# Data set on crystals of three elements, with minimum direct gaps

The values below were calculated, not measured. They cover minimum direct gaps for 13 crystals of three elements and were obtained with revTPSS in VASP. These calculations used structures relaxed previously with r2SCAN. The mean atomic mass was derived from the formula alone.

```
crystal	minimum direct gap (eV)	mean atomic mass (u)
Li2SiO3 (Cmc2_1)	5.8	14.99
Si3SnO8 (Immm)	3.9	27.58
K3NbO8 (I-42m)	3.2	28.18
CaMoO4 (I4_1/a)	3.5	33.34
MoTeO6 (P4/mbm)	0.4	39.94
HfSiO4 (P2)	5.1	45.10
TaNbO5 (C2/m)	1.9	50.55
Sr6SnO8 (Fm-3m)	2.8	51.49
InCu7O4 (C2/m)	0.5	51.97
Cs2SnCl6 (Fm-3m)	3.0	66.36
BaMg2As2 (I4/mmm)	1.2	67.16
Al4GaSb5 (Imm2)	1.3	78.65
Pb5Te4Se (I4/mmm)	0.6	162.54
```

On the whole, a higher mean atomic mass went with a smaller minimum direct gap in this table. Cs2SnCl6 and MoTeO6 did not fit the tendency. Cs2SnCl6 had the higher mean atomic mass, 66.36 u against 39.94 u, and still the larger minimum direct gap, 3.0 eV against 0.4 eV. A mean minimum direct gap of 4.9 eV was found for the 3 crystals that contain silicon, and of 1.8 eV for the others.